### Table of density and volume per atom for crystals of three elements

This table contains 9 crystals of three elements. Their density and volume per atom were computed with PBE in VASP 6.6.1. The mean atomic mass follows from the composition and is therefore not a calculated result.

```
crystal             density (g/cm³)  mean atomic mass (u)  volume per atom (Å³)
ZnTlO2 (P4/mmm)               8.754                  75.4                  14.3
ZrNbGe2 (I4/mmm)              7.678                  82.3                  17.8
InCd3O (Pmmm)                 6.989                  93.6                  22.2
Ge2Te3O (R-3m)                6.407                  90.7                  23.5
ZnCd3O4 (P-43m)               6.138                  58.3                  15.8
La3AlN4 (Pm)                  5.523                  62.5                  18.8
Al3RuN (Pmma)                 5.355                  39.2                  12.2
NbFe2N3 (P6/mmm)              5.324                  41.1                  12.8
AgPdCl3 (P6_3/mmc)            4.529                  64.1                  23.5
```

With 8.754 g/cm³, the density of ZnTlO2 is the highest in the table. That of AgPdCl3, 4.529 g/cm³, is the lowest. A general tendency is observed for the density and the mean atomic mass to rise together. One departure is seen for ZnTlO2, whose density of 8.754 g/cm³ is higher than the 6.989 g/cm³ of InCd3O, while its mean atomic mass of 75.4 u is lower than the 93.6 u of InCd3O. More room is taken up by each atom in InCd3O than in ZnTlO2 (22.2 Å³ against 14.3 Å³). This accounts for the lower density of InCd3O, even though its atoms are heavier. For the 4 crystals that contain oxygen, the mean density amounts to 7.072 g/cm³. For all others it is 5.682 g/cm³.